## Computed elastic constant C44, Poisson's ratio, maximum zone-centre phonon frequency without LO shift and elastic constant C33 for a set of crystals that contain tantalum

We report the elastic constant C44, Poisson's ratio, maximum zone-centre phonon frequency without LO shift and elastic constant C33 of 6 crystals that contain tantalum, calculated at the GFN1-xTB level with tblite 0.8.0.

```
crystal,structure,C44 (GPa),Poisson's ratio,"max. phonon at Γ, no LO shift (cm⁻¹)",C33 (GPa)
TaSi5C6,P31m,72,0.31,742.5,360.9
TaSi3Ge3C,P3m1,27,0.33,765.0,188.5
TaW2MoS8,P-6m2,8,0.29,442.9,88.8
TaW2MoS8,P3m1,6,0.30,445.7,87.4
TaMo3S8,P-6m2,6,0.31,407.2,86.8
TaW3S8,P-6m2,7,0.29,447.6,85.9
```

On the whole, the data show a positive tendency, with a higher elastic constant C44 mostly found alongside a higher maximum zone-centre phonon frequency without LO shift. One exception is TaSi3Ge3C relative to TaSi5C6. The maximum zone-centre phonon frequency without LO shift is 765.0 cm⁻¹ for TaSi3Ge3C and 742.5 cm⁻¹ for TaSi5C6, but the elastic constant C44 of TaSi3Ge3C, 27 GPa, is lower than the 72 GPa of TaSi5C6.